Formation energy and volume per atom of crystals of space group Pmma, as calculated

For 18 crystals of space group Pmma we calculated the formation energy and volume per atom with SevenNet-0 in SevenNet, and the table collects the results. The mean atomic mass is just the formula's atomic masses averaged, so it is not an output of the calculations.

| crystal | mean atomic mass (u) | formation energy (eV/atom) | volume per atom (Å³) |
|---|---|---|---|
| CoW | 121.39 | -0.03 | 13.053 |
| MgPb | 115.75 | -0.05 | 26.579 |
| CoNiSn2 | 88.76 | -0.15 | 17.346 |
| TaNbCo4 | 84.93 | -0.22 | 12.763 |
| TiIn | 81.34 | -0.15 | 19.487 |
| Fe3Ni2Pt | 80.00 | -0.06 | 12.078 |
| TaWSi4 | 79.52 | -0.35 | 14.386 |
| HfTaSi4 | 78.63 | -0.51 | 15.750 |
| TiTaSi4 | 56.86 | -0.51 | 14.727 |
| ZnCdSnO4 | 51.50 | -1.45 | 13.411 |
| LaScAl4 | 48.63 | -0.49 | 20.445 |
| MgZnCd2O4 | 47.31 | -1.43 | 12.184 |
| LuYAl2O6 | 41.38 | -3.33 | 10.280 |
| Sc2TaNbO8 | 40.98 | -3.10 | 12.292 |
| Li2MgAg | 36.51 | -0.15 | 18.053 |
| SnSiO4 | 35.13 | -2.00 | 22.656 |
| ZrTiO4 | 33.85 | -3.20 | 13.333 |
| SiGeO4 | 27.45 | -2.18 | 19.128 |

Sorting by volume per atom tells you little about the formation energy. The two don't follow each other in any obvious way in this set.